### Crystals that contain cadmium, density and volume per atom

This entry collects density and volume per atom of 10 crystals that contain cadmium. We calculated everything with PET-OMat-S, using UPET. The mean atomic mass is not a calculated result. It follows directly from the formula. Whether all of these crystals can be made is not something these calculations tell us, and some of them exist only on paper.

| crystal | structure | density (g/cm³) | volume per atom (Å³) | mean atomic mass (u) |
|---|---|---|---|---|
| In2CdSe4 | I-42m | 5.2 | 30.221 | 93.99 |
| CdAg2SnTe2Se2 | C2 | 5.6 | 31.887 | 107.50 |
| CdSnSb2 | Pmn2_1 | 5.4 | 36.537 | 118.66 |
| Cd4Te2SeS | Amm2 | 5.3 | 32.013 | 101.98 |
| CdGeAs2 | I-42d | 5.3 | 26.420 | 83.72 |
| CdAg2 | Immm | 9.6 | 18.858 | 109.38 |
| Cd2SeS | I2_12_12_1 | 5.0 | 27.961 | 83.96 |
| CdSiTeC | P3m1 | 5.1 | 22.811 | 70.03 |
| ZnCdSeS | I2_12_12_1 | 4.8 | 24.724 | 72.21 |
| CdHgTeSe | P222_1 | 6.4 | 33.442 | 129.89 |

Roughly speaking, density follows mean atomic mass: a higher mean atomic mass mostly goes with a higher density. Not every pair follows it. For In2CdSe4 the mean atomic mass is 93.99 u and for CdGeAs2 it is 83.72 u, but the density of In2CdSe4 (5.2 g/cm³) is lower than that of CdGeAs2 (5.3 g/cm³). The density runs from 4.8 g/cm³ for ZnCdSeS up to 9.6 g/cm³ for CdAg2.